Calculations with B3LYP, performed in VASP, provide the band gaps of the 16 crystals of three elements tabulated below. The geometries were not optimized with the present method. They had been relaxed with PBEsol in advance. The column for mean atomic mass requires no calculation, since it is determined by the chemical formula.

| crystal | structure | band gap (eV) | mean atomic mass (u) |
|---|---|---|---|
| Ca2FeH6 | Fm-3m | 4.2 | 15.78 |
| TiC2O6 | C222 | 4.6 | 18.65 |
| Sr2FeH6 | Fm-3m | 4.0 | 26.35 |
| ScNbO4 | Cmmm | 3.9 | 33.64 |
| CdCO3 | R-3c | 5.1 | 34.48 |
| HfSi2O6 | C2 | 7.1 | 36.74 |
| Sc5In2N7 | C2/m | 2.4 | 39.46 |
| ZnSnO3 | R3c | 3.3 | 46.42 |
| Sr3AlN3 | P6_3/m | 1.9 | 47.41 |
| Hf3Si3N8 | R3 | 4.4 | 52.27 |
| K2PtCl4 | P4/mmm | 3.7 | 59.30 |
| In2AsP | P-4m2 | 1.2 | 83.88 |
| CsAgO | I4/mmm | 3.2 | 85.59 |
| Ga2Te2Se | Cc | 2.1 | 94.72 |
| ZnIn2Te4 | I-4 | 2.0 | 115.06 |
| CsPbI3 | cubic perovskite | 2.4 | 144.16 |

The band gap ranges from 1.2 eV for In2AsP to 7.1 eV for HfSi2O6. Ordering the crystals by mean atomic mass shows that the band gap mostly runs the other way. Those with a higher mean atomic mass usually have a smaller band gap. The trend does not hold for all pairs. The mean atomic mass of HfSi2O6 is higher than that of Ca2FeH6 (36.74 u against 15.78 u), but its band gap is larger (7.1 eV against 4.2 eV).